### Crystals that contain iron: calculated maximum zone-centre phonon frequency without LO shift and Debye temperature

Calculated maximum zone-centre phonon frequency without LO shift and Debye temperature are given below for 8 crystals that contain iron. All values were obtained with WC using SIESTA 5.4.2.

| crystal | structure | max. phonon at Γ, no LO shift (cm⁻¹) | elastic Debye temperature (K) |
|---|---|---|---|
| NbFeSb | half-Heusler | 265.9 | 399.4 |
| TaFeSb | half-Heusler | 277.8 | 374.8 |
| VFeSb | half-Heusler | 284.5 | 333.2 |
| FeAu3 | Cu3Au type | 186.6 | 99.4 |
| AlFeBi2O6 | R3 | 679.4 | 414.2 |
| FeRuSe4 | P2/m | 308.8 | 440.4 |
| Fe3Au | Cu3Au type | 278.0 | 308.0 |
| FeRuS4 | P2/m | 488.9 | 639.0 |

The highest Debye temperature here belongs to FeRuS4 (639.0 K), and the lowest to FeAu3 (99.4 K). On the whole, the Debye temperature tends to be higher where the maximum zone-centre phonon frequency without LO shift is higher. VFeSb does not follow this pattern: its maximum zone-centre phonon frequency without LO shift is higher than that of NbFeSb (284.5 cm⁻¹ against 265.9 cm⁻¹), yet its Debye temperature is lower (333.2 K against 399.4 K). Going down the group for one element, as in VFeSb 333.2 K, NbFeSb 399.4 K, TaFeSb 374.8 K, the Debye temperature changes direction along the way.